**Films that contain antimony: calculated minimum direct gap and electron affinity**

The table below lists the minimum direct gap and electron affinity of 15 films that contain antimony, all calculated with r2SCAN in the unnamed code.

```
crystal	crystal structure	film	minimum direct gap (eV)	electron affinity (eV)
RbGaSbH(11-20)	P3m1	6.5 Å	1.42	2.54
Mg2SbN3(100)	Cmc2_1	10.3 Å	2.00	3.07
Al4GaSb5(11-20)	R3m	4.3 Å	1.81	3.67
AlIn4Sb5(010)	Cm	4.6 Å	1.62	3.68
InSb(110)	zinc blende	9.1 Å	1.09	3.79
GaInSb2(11-20)	R3m	9.1 Å	1.15	3.90
Al2SbP(11-20)	P3m1	14.3 Å	1.30	3.94
CaMg2Sb2(10-11)	P-3m1	17.7 Å	1.30	3.98
In2SbAs(110)	I-42d	13.4 Å	0.82	4.09
In6SbAs2P3(10-10)	P31m	19.5 Å	0.85	4.16
Be5Sn5Sb4P6(110)	–	10 Å, Sb at the surface	0.76	4.17
AlBSb2(11-20)	R3m	8.1 Å	0.89	4.35
Ga3InSb2As2(11-20)	P3m1	6.4 Å	0.66	4.52
AlGa2In2Sb5(11-20)	R3m	6.8 Å	0.65	4.53
Al2Ga3SbP4(11-20)	R3m	5.9 Å	0.44	4.89
```

Crystals with a larger minimum direct gap mostly show a smaller electron affinity, even if a few do not follow this pattern. A counterexample is provided by CaMg2Sb2(10-11) and InSb(110). With a minimum direct gap of 1.30 eV, CaMg2Sb2(10-11) lies above InSb(110) at 1.09 eV, but its electron affinity, at 3.98 eV, is larger than the 3.79 eV found for InSb(110). For the 3 crystals that contain arsenic, the minimum direct gap averages 0.78 eV. The other crystals in the table average 1.20 eV. Of the crystals in the table, Mg2SbN3(100) has the largest minimum direct gap, at 2.00 eV, and Al2Ga3SbP4(11-20) the smallest, at 0.44 eV.